Elastic constant C12 and minimum optical phonon frequency computed for crystals of space group P-6m2 that contain platinum

The table below lists the elastic constant C12 and minimum optical phonon frequency of 10 crystals of space group P-6m2 that contain platinum, all calculated with PET-OMat-S in UPET 0.3.1.

```
crystal     C12 (GPa)  min. optical phonon at Γ (cm⁻¹)
Co2Pt2SiGe        320                             41.4
FePt9             202                             14.7
NiPtRu2           199                             95.8
Mn3Pt2Re3         195                             74.9
Al6CoPt           174                            -74.3
Al6NiPt           165                           -185.9
AlInCu2Pt2        160                            -54.1
Mn6PtIr           154                             89.0
CoCu6Pt           133                             91.1
Sr2AgPtAs2         70                             51.8
```

I could not find any clear connection between the elastic constant C12 and the minimum optical phonon frequency in these crystals. Of the crystals in the table, NiPtRu2 has the highest minimum optical phonon frequency (95.8 cm⁻¹) and Al6NiPt the lowest minimum optical phonon frequency (-185.9 cm⁻¹). The 3 crystals that contain aluminium have a mean minimum optical phonon frequency of -104.8 cm⁻¹, the others one of 65.5 cm⁻¹.

Before you use these phonon frequencies, keep in mind that any negative value stands for an imaginary frequency. Such a frequency shows that the structure given here is not stable.